### Density and mean nearest-neighbour distance for a set of crystals of two elements

Calculations with SevenNet-0 in SevenNet 0.13.0 gave the density and mean nearest-neighbour distance of 12 crystals of two elements, which are listed here. The mean atomic mass is derived from the formula of each crystal and is not a calculated quantity.

<table>
<tr><th>crystal</th><th>structure</th><th>mean atomic mass (u)</th><th>density (g/cm³)</th><th>mean nearest-neighbour distance (Å)</th></tr>
<tr><td>RhRu</td><td>P4/nmm</td><td>101.99</td><td>11.8</td><td>2.60</td></tr>
<tr><td>MgSn3</td><td>Cu3Au type</td><td>95.11</td><td>6.0</td><td>3.34</td></tr>
<tr><td>SrSi2</td><td>P4_132</td><td>47.93</td><td>3.4</td><td>2.69</td></tr>
<tr><td>Tb3Al</td><td>Cu3Au type</td><td>125.94</td><td>7.7</td><td>3.38</td></tr>
<tr><td>PrMg</td><td>CsCl type</td><td>82.61</td><td>4.6</td><td>3.39</td></tr>
<tr><td>AlF3</td><td>R-3c</td><td>20.99</td><td>3.0</td><td>1.82</td></tr>
<tr><td>V3Sn</td><td>P6_3/mmc</td><td>67.88</td><td>7.2</td><td>2.61</td></tr>
<tr><td>Co3S4</td><td>Fd-3m</td><td>43.58</td><td>5.0</td><td>2.17</td></tr>
<tr><td>Sb2O5</td><td>P2_1/c</td><td>46.22</td><td>6.5</td><td>1.97</td></tr>
<tr><td>SiGe</td><td>Pmm2</td><td>50.36</td><td>3.8</td><td>2.40</td></tr>
<tr><td>In2Au3</td><td>P-3m1</td><td>164.11</td><td>12.2</td><td>2.83</td></tr>
<tr><td>IrAs2</td><td>P2_1/c</td><td>114.02</td><td>10.5</td><td>2.48</td></tr>
</table>

PrMg shows the largest mean nearest-neighbour distance, 3.39 Å, while AlF3 shows the smallest mean nearest-neighbour distance, 1.82 Å. Where the mean nearest-neighbour distance is larger, the mean atomic mass is usually higher as well. The tendency does not hold for SrSi2 and IrAs2. Although SrSi2 has the larger mean nearest-neighbour distance, 2.69 Å compared with 2.48 Å, its mean atomic mass of 47.93 u is lower than the 114.02 u of IrAs2.